This page gathers minimum direct gap, volume per atom and density for 11 crystals that contain selenium. None of these numbers are measured. They come from GFN1-xTB calculations run in tblite 0.8.0. We list the mean atomic mass for reference. It is obtained from the formula alone.

```
crystal,structure,mean atomic mass (u),minimum direct gap (eV),volume per atom (Å³),density (g/cm³)
WMo3Se8,P-6m2,92.0,1.150,19.7,7.73
W3MoSe8,P-6m2,106.6,1.300,19.0,9.30
W3MoSe8,Pmm2,106.6,1.412,19.0,9.30
WMoSe4,C2/m,99.3,1.459,19.3,8.53
W2Mo2Se3S5,Cm,79.7,1.517,18.0,7.36
W2Se3S,P2/m,106.1,1.601,18.4,9.60
W3MoSe5S3,Cm,94.9,1.611,18.3,8.61
W2Se3S,Cm,106.1,1.704,18.2,9.66
W4Se3S5,P1,94.4,1.876,17.5,8.94
W2SeS3,P2/m,90.5,1.910,17.5,8.60
W4SeS7,R3m,86.6,2.078,17.1,8.41
```

If you compare pairs of crystals, the one with the larger volume per atom mostly has the smaller minimum direct gap. Compare W3MoSe5S3 with W2Mo2Se3S5: W3MoSe5S3 has a larger volume per atom (18.3 Å³ versus 18.0 Å³), and still its minimum direct gap of 1.611 eV is larger than the 1.517 eV of W2Mo2Se3S5. The 7 crystals that contain sulfur have a mean minimum direct gap of 1.757 eV. For the others the mean is 1.330 eV.